Tabulated Young's modulus and minimum optical phonon frequency of crystals of space group C2/c that contain oxygen

The table below lists the Young's modulus and minimum optical phonon frequency of 15 crystals of space group C2/c that contain oxygen, calculated with MACE-MPA-0 in MACE 0.3.16.

| crystal | Young's modulus (GPa) | min. optical phonon at Γ (cm⁻¹) |
|---|---|---|
| TaNbH2O6 | 52.3 | 33.4 |
| NaSbO2 | 48.5 | 21.4 |
| Y2C2N4O | 121.9 | 96.3 |
| CaAg2O2 | 29.7 | 40.1 |
| MgTiO3 | 106.7 | 80.8 |
| NaFeSn2O6 | 71.3 | 74.3 |
| Cu2GeO2 | 60.9 | 39.6 |
| ZrSi2O6 | 128.6 | 98.8 |
| LiZn2O3 | 136.7 | 78.7 |
| Zn3As2O8 | 47.9 | 32.9 |
| CuAg2O3 | 39.5 | 68.1 |
| NbAg3O4 | 26.3 | 12.9 |
| ScGaO3 | 112.8 | 54.0 |
| Cs4SnO4 | 21.4 | 20.8 |
| FeH2SeO5 | 49.4 | 52.9 |

For most pairs of crystals, the one with the higher Young's modulus also has the higher minimum optical phonon frequency. The trend does not hold for TaNbH2O6 and CuAg2O3. Although the Young's modulus of TaNbH2O6 is higher, at 52.3 GPa compared with 39.5 GPa, its minimum optical phonon frequency is lower: 33.4 cm⁻¹ against 68.1 cm⁻¹. NaSbO2 and CaAg2O2 form a further exception: the higher Young's modulus belongs to NaSbO2 (48.5 GPa compared with 29.7 GPa), yet its minimum optical phonon frequency is lower (21.4 cm⁻¹ compared with 40.1 cm⁻¹). Of all entries, ZrSi2O6 shows the highest minimum optical phonon frequency and NbAg3O4 the lowest, with values of 98.8 cm⁻¹ and 12.9 cm⁻¹.